## Films with (11-20) faces: minimum direct gap, electron affinity and ionisation energy

We calculated the minimum direct gap, electron affinity and ionisation energy of 10 films with (11-20) faces with HSE06, using VASP. The results are given in the table. The crystal structures had been relaxed beforehand with PBE.

| crystal | crystal structure | film | minimum direct gap (eV) | electron affinity (eV) | ionisation energy (eV) |
|---|---|---|---|---|---|
| AlAs(11-20) | wurtzite | 6.1 Å | 2.1 | 4.248 | 5.9 |
| In2SbAs(11-20) | R3m | 6.8 Å | 1.1 | 4.217 | 5.1 |
| MgGeN2(11-20) | P3m1 | 6.5 Å | 2.2 | 3.680 | 5.9 |
| ZnTe(11-20) | wurtzite | 4.4 Å | 3.5 | 2.653 | 6.2 |
| Mg2Sn2SbAs3(11-20) | – | 9 Å, Sb at the surface | 0.9 | 4.440 | 5.4 |
| HgCdSe2(11-20) | P3m1 | 6.6 Å | 2.1 | 4.138 | 6.3 |
| MgZrN2(11-20) | R-3m | 4.8 Å | 0.9 | 3.137 | 3.9 |
| Al2CS(11-20) | R3m | 8.6 Å | 1.5 | 3.738 | 5.1 |
| AlGaInAs3(11-20) | P3m1 | 10.4 Å | 1.7 | 3.960 | 5.5 |
| RhAgO2(11-20) | R-3m | 6.2 Å | 1.5 | 4.080 | 5.4 |

Crystals with a larger minimum direct gap mostly have a higher ionisation energy as well. An exception is Al2CS(11-20). Its minimum direct gap is larger than that of Mg2Sn2SbAs3(11-20) (1.5 eV against 0.9 eV), but its ionisation energy is lower: 5.1 eV against 5.4 eV. HgCdSe2(11-20) has the highest ionisation energy, at 6.3 eV, and MgZrN2(11-20) the lowest, at 3.9 eV.